For 12 crystals of four elements, the density and mean nearest-neighbour distance were calculated with PBEsol using the unnamed plane-wave code. The results are collected in the following table. The mean atomic mass requires no calculation of the crystal, as it is fixed by the chemical formula.

```
crystal       structure  density (g/cm³)  mean atomic mass (u)  mean nearest-neighbour distance (Å)
Nb2Al5Cu2Rh5       P4mm             8.37                    69                                2.575
Ba2RuSnO6        P4/mmm             7.40                    59                                2.174
TaV2MoSi4          Pmm2             7.31                    61                                2.538
LaBiTe2O         P4/nmm             7.23                   124                                2.723
LiAuAsCl           Pmmn             6.62                    79                                2.478
CaTi2PbO6         I-42m             6.30                    44                                2.067
ZrCdCu2Te4         Aem2             5.97                   105                                2.591
BaSrTi2O6          Amm2             5.66                    42                                2.062
CdHBrO           P6_3mc             5.43                    52                                1.754
KLaTi2O6          I-42m             5.25                    37                                2.078
Ba2VAsO6           Amm2             5.07                    50                                1.949
AgGePS              R3m             4.80                    61                                2.269
```

There is a general tendency for the mean nearest-neighbour distance to be larger in crystals with a higher mean atomic mass. Not every pair follows the trend, however. CdHBrO has a higher mean atomic mass than KLaTi2O6, with 52 u compared with 37 u, but its mean nearest-neighbour distance of 1.754 Å is smaller than the 2.078 Å of KLaTi2O6. The mean nearest-neighbour distance ranges from 1.754 Å for CdHBrO to 2.723 Å for LaBiTe2O. It should be borne in mind that these calculations do not show whether every crystal listed can be made. Some are known only as hypothetical structures.